# Crystals that contain aluminium and their volume per atom, density and formation energy

I ran PBEsol calculations in VASP for 10 crystals that contain aluminium. The table gives their volume per atom, density and formation energy. Mean atomic mass needs no calculation here. The formula alone gives it.

| crystal | structure | volume per atom (Å³) | mean atomic mass (u) | density (g/cm³) | formation energy (eV/atom) |
|---|---|---|---|---|---|
| YSc3Al3N7 | R3m | 10.391 | 29 | 4.6 | -1.632 |
| CaZrAl8 | C2/m | 18.955 | 35 | 3.0 | -0.133 |
| Al2GaSbN4 | Pm | 12.432 | 38 | 5.0 | -0.589 |
| Al2CoCu | P2_1 | 12.332 | 44 | 5.9 | -0.391 |
| AlInFe2Co4 | P4/nmm | 11.934 | 61 | 8.5 | -0.136 |
| TiAl2Pt | Pmn2_1 | 14.998 | 74 | 8.2 | -0.720 |
| Sr4AlIn3Sn4 | P3m1 | 29.700 | 100 | 5.6 | -0.529 |
| AlIn5Pd3 | P3m1 | 20.708 | 102 | 8.2 | -0.417 |
| AlGa7Pt4 | Amm2 | 17.226 | 108 | 10.4 | -0.621 |
| AlIn5Sb6 | Cm | 33.674 | 111 | 5.5 | -0.079 |

The largest volume per atom belongs to AlIn5Sb6, with 33.674 Å³. The smallest belongs to YSc3Al3N7, with 10.391 Å³. Crystals with a larger volume per atom mostly have a higher mean atomic mass as well. It is a tendency, not a strict rule. Against this, CaZrAl8 has a larger volume per atom than AlInFe2Co4 (18.955 Å³ against 11.934 Å³). Its mean atomic mass, 35 u, is lower than that of AlInFe2Co4, 61 u.